The table collects calculated Fermi velocities for 12 crystals of space group P-6m2. The method was WC, and the program FLEUR. Before these calculations, each structure was relaxed with PBEsol. A note on the mass column. No calculation is needed for it. It comes from the chemical formula alone.

| crystal | mean atomic mass (u) | mean Fermi velocity (×10⁵ m/s) |
|---|---|---|
| ZrGeN2 | 48 | 2.59 |
| CrFe3 | 55 | 2.74 |
| MnFe3 | 56 | 3.22 |
| HfWC2 | 97 | 3.29 |
| HfVN2 | 64 | 3.32 |
| ZrTiN2 | 42 | 4.28 |
| W2SiGe | 117 | 4.55 |
| TaNbN2 | 75 | 4.59 |
| ZrHfN2 | 74 | 4.79 |
| TaAlW | 131 | 4.92 |
| Mo2AsP | 74 | 5.70 |
| AgAu2Ge | 144 | 8.22 |

For AgAu2Ge the Fermi velocity is 8.22 ×10⁵ m/s. No crystal in the table goes above that. For ZrGeN2 it is 2.59 ×10⁵ m/s, and none goes below. Now compare mean atomic mass and Fermi velocity. Crystals with a higher mean atomic mass mostly have a higher Fermi velocity as well. This is a tendency, not a strict rule. Here is a case that breaks the rule. W2SiGe has a mean atomic mass of 117 u, Mo2AsP one of 74 u. So the mean atomic mass is higher for W2SiGe. Its Fermi velocity is 4.55 ×10⁵ m/s, though, and that is lower than 5.70 ×10⁵ m/s for Mo2AsP.